Table of distance to the site's neighbours and change in volume per atom, calculated with PET-OMAD-S in UPET, covering 10 point defects in crystals that contain tin.

| crystal | crystal structure | defect | mean distance to neighbours (Å) | change in volume (%) |
|---|---|---|---|---|
| Ge3Sn5 | P-43m | Al-doped, cell of 32 atoms | 2.659 | 0.1 |
| Si3Sn2 | R3m | 5.56% P | 2.502 | -0.1 |
| GeSn2C | P-4m2 | Al-doped, cell of 32 atoms | 2.275 | -1.9 |
| CuPd2Sn | Pmmm | 12.5% Au | 2.831 | 1.3 |
| GeSn | Fmmm | 10% Zn, +3% biaxial strain in the (001) plane | 2.816 | -0.8 |
| SnO2 | rutile | 12.5% Ge | 2.521 | 18.0 |
| SiSn5 | P-3m1 | P-doped, cell of 36 atoms | 2.492 | -1.5 |
| IrSn2 | fluorite | 6.25% Ge | 2.671 | -1.2 |
| Si5Ge3Sn2 | R3m | 25% Sb | 2.640 | 0.6 |
| Si6GeSn2C7 | P3m1 | 14.3% P | 2.243 | 7.5 |

The change in volume per atom does not follow the distance to the site's neighbours in any obvious way across these crystals.